Data for crystals of four elements: longitudinal speed of sound, elastic constant C12 and Poisson's ratio

I used SevenNet with SevenNet-0 to calculate the longitudinal speed of sound, elastic constant C12 and Poisson's ratio of 13 crystals of four elements. The table collects the results.

| crystal | structure | longitudinal speed of sound (km/s) | C12 (GPa) | Poisson's ratio |
|---|---|---|---|---|
| CuSeCN | P6_3mc | 3.50 | 21.64 | 0.384 |
| Zn2InAgSe4 | I-42m | 3.55 | 42.09 | 0.367 |
| CdSiSbN | P3m1 | 3.65 | 43.37 | 0.405 |
| Ga2CuAgSe4 | I-4 | 3.72 | 45.34 | 0.357 |
| Ga2CuPSe2 | I-4m2 | 4.44 | 39.53 | 0.345 |
| LaLu2AlO6 | R3 | 5.51 | 130.84 | 0.325 |
| ZrNiRuSi2 | I-4m2 | 5.75 | 136.32 | 0.386 |
| Ta2VCN2 | P3m1 | 5.80 | 179.50 | 0.348 |
| AlB4As4N | R3m | 6.63 | 97.23 | 0.310 |
| ZrHfGe2O8 | I-4 | 6.69 | 164.31 | 0.331 |
| CaAl2SnO6 | R-3 | 6.91 | 97.68 | 0.279 |
| AlBPN | P3m1 | 7.80 | 91.50 | 0.349 |
| TiNbCN | P3m1 | 8.02 | 166.72 | 0.304 |

As a rule, the elastic constant C12 and the longitudinal speed of sound rise together in this table, though not in every case. One deviation concerns ZrNiRuSi2 and AlBPN: with 136.32 GPa against 91.50 GPa, ZrNiRuSi2 has the higher elastic constant C12, yet its longitudinal speed of sound, 5.75 km/s, is lower than the 7.80 km/s of AlBPN. The longitudinal speed of sound ranges from 3.50 km/s for CuSeCN to 8.02 km/s for TiNbCN. Averaged over the 4 crystals that contain selenium, the longitudinal speed of sound is 3.80 km/s. For the rest it is 6.31 km/s.

Not all of the crystals here are known to be makeable, and calculations of this kind do not decide it. Some exist only on paper.